### Computed mean nearest-neighbour distance and minimum direct gap across films that contain sulfur

The table lists the mean nearest-neighbour distance and minimum direct gap of 13 films that contain sulfur, calculated with LDA in CP2K.

```
crystal	crystal structure	film	mean nearest-neighbour distance (Å)	minimum direct gap (eV)
ZnS(10-10)	P6_3mc	4.4 Å	2.163	0.665
BiSbTe2S(010)	Pm	14.7 Å	2.730	0.458
Pb4SeS3(10-10)	R-3m	6.1 Å	2.668	0.396
SnPb2S3(010)	Immm	8.8 Å	2.791	0.492
NaBiS2(11-20)	R-3m	6.0 Å	2.741	0.324
LaSO(110)	Cmce	5.4 Å	2.147	1.940
GaInSeS(100)	Pmn2_1	5.8 Å	2.360	0.601
Zn2SeS(11-20)	R3m	7.8 Å	2.285	2.177
CaSO4(100)	Cmcm	7.0 Å	1.621	5.795
Pb2SeS(11-20)	R3m	6.3 Å	2.638	0.927
PbS(001)	rock salt	8.8 Å	2.809	0.760
Ga2Cu2Te3S(110)	–	8 Å, S at the surface	2.395	0.975
Zn3Cd2Se2S3(11-20)	R3m	5.9 Å	2.327	2.104
```

In most pairs, the crystal with the larger minimum direct gap has the smaller mean nearest-neighbour distance. The tendency fails for PbS(001) and Pb4SeS3(10-10). Although PbS(001) has the larger minimum direct gap, 0.760 eV against 0.396 eV, its mean nearest-neighbour distance of 2.809 Å is larger than the 2.668 Å of Pb4SeS3(10-10). At 2.809 Å, the mean nearest-neighbour distance of PbS(001) is the largest in the set, and at 1.621 Å, that of CaSO4(100) is the smallest.